This table reports calculated maximum zone-centre phonon frequency without LO shift, density and mean nearest-neighbour distance for 14 crystals of space group C2/m. The calculations were made with PET-OMat-S+D3(BJ) in UPET 0.3.1. The column of mean atomic masses is derived from the formulas alone.

| crystal | mean atomic mass (u) | max. phonon at Γ, no LO shift (cm⁻¹) | density (g/cm³) | mean nearest-neighbour distance (Å) |
|---|---|---|---|---|
| Bi4Sb2Te9 | 148.52 | 151.56 | 7.395 | 3.06 |
| Bi2Sb4Te6Se3 | 127.17 | 170.53 | 6.884 | 2.99 |
| GaCuI4 | 106.81 | 179.51 | 5.920 | 2.75 |
| InSe | 96.90 | 208.95 | 6.365 | 2.68 |
| ZnCdCl4 | 53.27 | 240.14 | 3.805 | 2.51 |
| CuAsCl4 | 46.71 | 276.55 | 3.436 | 2.48 |
| AlSe | 52.98 | 458.68 | 3.436 | 2.47 |
| As2S3 | 49.20 | 355.49 | 3.929 | 2.36 |
| Y2ScGaN4 | 43.56 | 600.46 | 5.807 | 2.26 |
| YSc4N5 | 33.88 | 617.61 | 4.739 | 2.22 |
| PSeS | 47.34 | 489.34 | 3.700 | 2.21 |
| ScAlInN3 | 38.13 | 659.05 | 5.924 | 2.15 |
| KNbO3 | 36.00 | 717.19 | 3.714 | 2.11 |
| LiNbO3 | 29.57 | 736.81 | 4.078 | 2.00 |

- The maximum zone-centre phonon frequency without LO shift ranges from 151.56 cm⁻¹ for Bi4Sb2Te9 to 736.81 cm⁻¹ for LiNbO3.
- A larger mean nearest-neighbour distance usually goes with a lower maximum zone-centre phonon frequency without LO shift in this table.
- AlSe does not fit this tendency: its mean nearest-neighbour distance is larger than that of As2S3 (2.47 Å against 2.36 Å), yet its maximum zone-centre phonon frequency without LO shift is higher (458.68 cm⁻¹ against 355.49 cm⁻¹).
- Taking the 3 crystals that contain nitrogen as a group, I obtain a mean maximum zone-centre phonon frequency without LO shift of 625.71 cm⁻¹, against 362.25 cm⁻¹ for all other entries.